We calculated the defect formation energy, density of states near the Fermi level and maximum shift of a host atom of 9 point defects in crystals that contain beryllium. The calculations used PBE and were run in VASP 6.6.1.

| crystal | crystal structure | defect | defect formation energy (eV) | DOS within 0.4 eV of the Fermi level (states/eV per atom) | max. shift of a host atom (Å) |
|---|---|---|---|---|---|
| CaBe2Ge2 | P4/nmm | Ca-on-Ge antisite (5-fold site), cell of 30 atoms | 3.0 | 0.22 | 0.64 |
| MgBe4Au3 | R3 | Mg vacancy, cell of 31 atoms | 1.2 | 0.24 | 0.36 |
| HfBe5 | P6/mmm | Be-on-Hf antisite, cell of 54 atoms | 1.3 | 0.25 | 0.24 |
| TiBeB | P-6m2 | Ti-on-Be antisite, cell of 24 atoms | 3.2 | 0.36 | 0.23 |
| TiBe12 | I4/mmm | Be vacancy (14-fold site), cell of 51 atoms | 1.5 | 0.23 | 0.10 |
| BeAl2Ni3 | Cmmm | Be-on-Ni antisite (12-fold site), cell of 24 atoms | 1.1 | 0.42 | 0.09 |
| Be5Pd | Imm2 | Be vacancy (site 3 of 3), −0.5% biaxial strain in the (110) plane, cell of 35 atoms | 1.2 | 0.15 | 0.09 |
| ZnBe4Cu | F-43m | Cu vacancy, cell of 47 atoms | 1.5 | 0.16 | 0.08 |
| Be4NiSi | F-43m | Ni vacancy, cell of 23 atoms | 2.3 | 0.24 | 0.03 |

The maximum shift of a host atom ranges from 0.03 Å for the Ni vacancy in Be4NiSi to 0.64 Å for the Ca-on-Ge antisite in CaBe2Ge2. Across these crystals, the maximum shift of a host atom says little about the density of states near the Fermi level. All defects here are neutral. The energies refer to exchange of atoms with the pure elements.